**Films with (010) faces: electron affinity, ionisation energy and minimum direct gap**

For 6 films with (010) faces we have calculated the electron affinity, ionisation energy and minimum direct gap with PBE0@PBE, and the runs were done in GPAW. The results are tabulated below. The crystal structures had been relaxed beforehand with LDA.

| crystal | crystal structure | film | electron affinity (eV) | ionisation energy (eV) | minimum direct gap (eV) |
|---|---|---|---|---|---|
| Ta2O5(010) | Cmmm | 19.4 Å | 3.701 | 7.18 | 4.50 |
| Ga2S3(010) | Cc | 6.3 Å | 3.693 | 7.47 | 3.78 |
| ZnCdHgS3(010) | Imm2 | 4.0 Å | 3.177 | 6.64 | 3.46 |
| ZnCd2Te2Se(010) | Imm2 | 4.3 Å | 2.909 | 6.00 | 3.09 |
| MgZn2S3(010) | – | 12 Å, S at the surface | 2.551 | 7.17 | 4.62 |
| SrLiSb(010) | Pnma | 9.5 Å | 1.495 | 3.77 | 2.27 |

The electron affinity is largest for Ta2O5(010) (3.701 eV) and smallest for SrLiSb(010) (1.495 eV). There is a general tendency in the table for a higher ionisation energy to go with a larger electron affinity, although it does not hold for every pair. It does not hold for Ga2S3(010) against Ta2O5(010): ionisation energy 7.47 eV against 7.18 eV, but electron affinity 3.693 eV against 3.701 eV, so the electron affinity of Ga2S3(010) is smaller.